For 8 crystals of three elements, the density and mean nearest-neighbour distance were calculated with LDA, using SIESTA 5.4.2, and are listed below. The mean atomic mass follows from the chemical formula and is not a result of the calculations.

```
crystal          structure  density (g/cm³)  mean atomic mass (u)  mean nearest-neighbour distance (Å)
BiSb3Te6               R3m              7.1                 134.0                                 3.04
BaLiH3    cubic perovskite              4.1                  29.5                                 2.12
GaCu2Ir            Heusler             12.9                  97.3                                 2.53
Al3B5Sb8              Imm2              4.9                  69.3                                 2.29
In2BiF              P4/nmm              7.7                 114.4                                 2.76
MgSn5O6               P4mm              5.9                  59.5                                 2.17
ZrGe3O8              P-4m2              6.1                  36.4                                 1.89
TiGeO4                Cmmm              5.2                  30.7                                 1.91
```

Ordering the crystals by mean nearest-neighbour distance shows that the mean atomic mass is generally higher where the mean nearest-neighbour distance is larger. Compared with ZrGe3O8, BaLiH3 has a larger mean nearest-neighbour distance (2.12 Å against 1.89 Å) but a mean atomic mass that is lower (29.5 u against 36.4 u). This pair runs against the tendency. In the table, the mean nearest-neighbour distance of BiSb3Te6 (3.04 Å) is the largest, and that of ZrGe3O8 (1.89 Å) the smallest.